Below are band gap, minimum optical phonon frequency and maximum zone-centre phonon frequency without LO shift of 8 crystals that contain arsenic. We calculated them with VASP at the r2SCAN+D4 level.

| crystal | band gap (eV) | min. optical phonon at Γ (cm⁻¹) | max. phonon at Γ, no LO shift (cm⁻¹) |
|---|---|---|---|
| GaAlAs2 (P-4m2) | 1.49 | 100.35 | 378.30 |
| GaBAsN (P-6m2) | 0.84 | 47.79 | 939.18 |
| Ga2AsP (P3m1) | 1.29 | 97.01 | 362.70 |
| InAs (wurtzite) | 0.19 | 40.50 | 215.07 |
| GaInAs2 (P-4m2) | 0.36 | 57.71 | 257.87 |
| In2AsP (P3m1) | 0.59 | 49.87 | 308.81 |
| In2AsP (P-4m2) | 0.59 | 63.37 | 301.53 |
| AlB2AsP2 (I-4m2) | 0.87 | 156.71 | 709.52 |

The band gap ranges from 0.19 eV for InAs to 1.49 eV for GaAlAs2. Where the band gap is larger, the maximum zone-centre phonon frequency without LO shift is usually higher too. GaAlAs2 and GaBAsN go against this tendency. GaAlAs2 has the larger band gap (1.49 eV against 0.84 eV), but its maximum zone-centre phonon frequency without LO shift is lower (378.30 cm⁻¹ against 939.18 cm⁻¹). The mean band gap is 0.43 eV for the 4 crystals that contain indium. It is 1.12 eV for all other entries.